Density, minimum direct gap and lattice parameter a of crystals of space group Imm2 that contain arsenic

Calculations with r2SCAN+D3(BJ)-ATM in the unnamed plane-wave code gave density, minimum direct gap and lattice parameter a for 9 crystals of space group Imm2 that contain arsenic, as tabulated below.

| crystal | density (g/cm³) | minimum direct gap (eV) | a (Å) |
|---|---|---|---|
| Ga2InAs3 | 5.47 | 0.6 | 4.0874 |
| Ga5SbAs4 | 5.42 | 0.6 | 4.0616 |
| In3AsP2 | 5.06 | 0.7 | 4.2079 |
| Al5SbAs4 | 3.88 | 1.2 | 4.0709 |
| Al2Ga2InAs5 | 4.80 | 1.3 | 4.0530 |
| Ga3As2P | 4.99 | 1.5 | 3.9404 |
| AlGa2As3 | 4.80 | 1.6 | 3.9990 |
| Al3AsP2 | 2.86 | 1.9 | 3.9072 |
| Ga3AsP2 | 4.60 | 1.9 | 3.8906 |

Crystals with a larger minimum direct gap mostly have a smaller lattice parameter a. Compare In3AsP2 and Ga5SbAs4: In3AsP2 has the larger minimum direct gap (0.7 eV, 0.6 eV), yet its lattice parameter a of 4.2079 Å is larger than that of Ga5SbAs4, 4.0616 Å.